# Elastic constant C13, density and elastic constant C12 across crystals that contain lithium

Table of elastic constant C13, density and elastic constant C12 for 17 crystals that contain lithium. The calculations were done in UPET with PET-OMat-S.

```
crystal	C13 (GPa)	density (g/cm³)	C12 (GPa)
Li3Nb2Ir3B (R3m)	117	11.1	119.27
Li2VCo3O8 (R3m)	72	4.6	81.13
LiIn3Pt2 (R3m)	62	9.4	66.54
Li2TaAsO6 (P4/m)	59	5.8	123.59
LiTaN2 (R-3m)	50	7.1	83.87
Li2ZnAg4Pb (R-3m)	38	8.3	41.91
LiHf2 (I4/mmm)	33	9.7	35.61
LiAlTe2 (I-42d)	24	3.9	19.31
Li3Cu3AsP (P3m1)	18	4.8	64.78
LiFeC2O6 (R32)	18	3.0	47.13
NaLi2LaBi2 (P-3m1)	17	6.3	13.80
Li6CoSn2 (P-62m)	11	3.5	19.75
Li5AlAgSn (R3m)	10	3.5	19.98
Cs2KLiCl4 (P4mm)	8	2.6	14.28
Li6SeC (P-6m2)	2	2.1	43.39
Li3Sb (P6_3/mmc)	1	3.0	14.60
K5LiSe3 (P-62m)	1	2.2	20.52
```

Elastic constant C13 and density tend to go up together here: where the elastic constant C13 is higher, the density is mostly higher as well. Not every pair follows it. For Li2VCo3O8 the elastic constant C13 is 72 GPa and for LiHf2 it is 33 GPa, but the density of Li2VCo3O8 (4.6 g/cm³) is lower than that of LiHf2 (9.7 g/cm³). Same story for LiAlTe2 versus NaLi2LaBi2. The elastic constant C13 of LiAlTe2 is higher, 24 GPa compared with 17 GPa, but its density is lower, at 3.9 g/cm³ against 6.3 g/cm³ for NaLi2LaBi2. Li3Nb2Ir3B comes out with the highest density, 11.1 g/cm³. The lowest density belongs to Li6SeC, at 2.1 g/cm³.